For 11 crystals of space group P3m1, the density and mean nearest-neighbour distance were calculated with SevenNet-l3i5, using SevenNet. The results are collected in the table that follows. The mean atomic mass in the table is not a result of the calculations. It follows directly from the chemical formula.

| crystal | density (g/cm³) | mean atomic mass (u) | mean nearest-neighbour distance (Å) |
|---|---|---|---|
| RbAgGeF6 | 4.11 | 42 | 2.03 |
| TiRuCN | 7.04 | 44 | 2.06 |
| CrMo7N8 | 8.65 | 52 | 2.13 |
| RuMoCN | 8.76 | 56 | 2.11 |
| FeNiCu | 9.00 | 59 | 2.44 |
| Ce2LuYO6 | 7.35 | 64 | 2.30 |
| AlBSb2 | 4.83 | 70 | 2.44 |
| Al2GaSb3 | 4.50 | 81 | 2.69 |
| ZrTaC | 10.07 | 95 | 2.23 |
| AlGaInSb3 | 4.95 | 96 | 2.72 |
| Mg2TlHgPt2Si2 | 9.16 | 112 | 2.66 |

The mean nearest-neighbour distance ranges from 2.03 Å for RbAgGeF6 to 2.72 Å for AlGaInSb3. Crystals with a larger mean nearest-neighbour distance tend, on the whole, to have a higher mean atomic mass as well. The trend fails for FeNiCu against ZrTaC: FeNiCu leads in mean nearest-neighbour distance (2.44 Å against 2.23 Å), but its mean atomic mass is lower (59 u against 95 u).